Below are the density, elastic constant C12, elastic constant C11 and mean nearest-neighbour distance of 14 crystals that contain copper. All values come from calculations with PET-OMAD-S in UPET 0.3.1.

| crystal | structure | density (g/cm³) | C12 (GPa) | C11 (GPa) | mean nearest-neighbour distance (Å) |
|---|---|---|---|---|---|
| Al2CoCu | Heusler | 6.109 | 140.7 | 179.1 | 2.497 |
| Al2CuAg | P-3m1 | 5.583 | 101.0 | 86.2 | 2.492 |
| TiNbAl4CuRu | P-4m2 | 5.812 | 154.1 | 165.4 | 2.689 |
| Cu2O | Pn-3m | 6.302 | 124.3 | 124.9 | 1.829 |
| Al2NiCu | P4/mmm | 5.965 | 127.7 | 158.5 | 2.499 |
| Zr2CuSe4 | spinel | 5.952 | 68.3 | 108.6 | 2.444 |
| Na2InCuP2 | P-4m2 | 4.055 | 32.9 | 89.0 | 2.707 |
| Li2CuP | P6_3/mmc | 3.430 | 42.4 | 176.6 | 2.420 |
| CdCu3Se2S2 | P3m1 | 5.500 | 64.7 | 81.2 | 2.291 |
| Cu2Se | Pn-3m | 5.043 | 66.8 | 53.1 | 2.225 |
| CdCu2SiSe4 | I-4 | 5.505 | 55.1 | 87.4 | 2.376 |
| Cu2S | Pn-3m | 4.569 | 78.2 | 68.6 | 2.110 |
| InCuGe | half-Heusler | 7.115 | 73.2 | 63.8 | 2.669 |
| Cu4TeSeS2 | R3m | 5.697 | 70.4 | 97.6 | 2.274 |

The highest elastic constant C12 in the table belongs to TiNbAl4CuRu (154.1 GPa), the lowest to Na2InCuP2 (32.9 GPa). Taken over the whole table, a higher density is mostly found together with a higher elastic constant C12.

An exception is TiNbAl4CuRu against InCuGe: TiNbAl4CuRu has the higher elastic constant C12 of the two (154.1 GPa against 73.2 GPa), yet its density of 5.812 g/cm³ is lower than that of InCuGe (7.115 g/cm³). Also at odds with the tendency are Al2CuAg and Zr2CuSe4. With 101.0 GPa against 68.3 GPa, Al2CuAg has the higher elastic constant C12, while its density is lower (5.583 g/cm³ compared with 5.952 g/cm³ for Zr2CuSe4). Averaged over the 4 crystals that contain aluminium, the elastic constant C12 comes to 130.9 GPa. For the others the mean is 67.6 GPa. Along the series Cu2O 124.3 GPa, Cu2S 78.2 GPa, Cu2Se 66.8 GPa, where one element moves down its group, the elastic constant C12 falls at each step.